For 8 point defects in crystals that contain lead, we calculated the gap between filled and empty levels and maximum atomic spin moment using r2SCAN+rVV10 as implemented in the unnamed plane-wave code, and the results are collected here. Before the calculations, the structures were relaxed using PBEsol.

```
crystal     crystal structure                                                                   defect  gap between filled and empty levels (eV)  max. spin moment of an atom (μB)
ScTaPb2O6                Amm2                                               Cu-doped, cell of 40 atoms                                     1.330                               0.6
PbCl2                    Pnma                               Cl vacancy (4-fold site), cell of 23 atoms                                     0.956                               0.1
WPbO4                  I4_1/a                                               Cl-doped, cell of 24 atoms                                     0.813                               0.3
Sn3PbO4                     –                        Sn vacancy (site 1 of 2), sheet, cell of 31 atoms                                     0.588                               0.1
HfPbO3                   Pbam                                               In-doped, cell of 40 atoms                                     0.508                               0.2
PbClF                    Pmmn  F interstitial, −2% biaxial strain in the (100) plane, cell of 25 atoms                                     0.377                               0.4
BaTaAlPbO6              F-43m                                                N-doped, cell of 30 atoms                                     0.000                               0.6
HfTiPb2O6                Pmm2                                               Nb-doped, cell of 40 atoms                                     0.000                               0.2
```

The maximum atomic spin moment does not follow the gap between filled and empty levels in any obvious way here.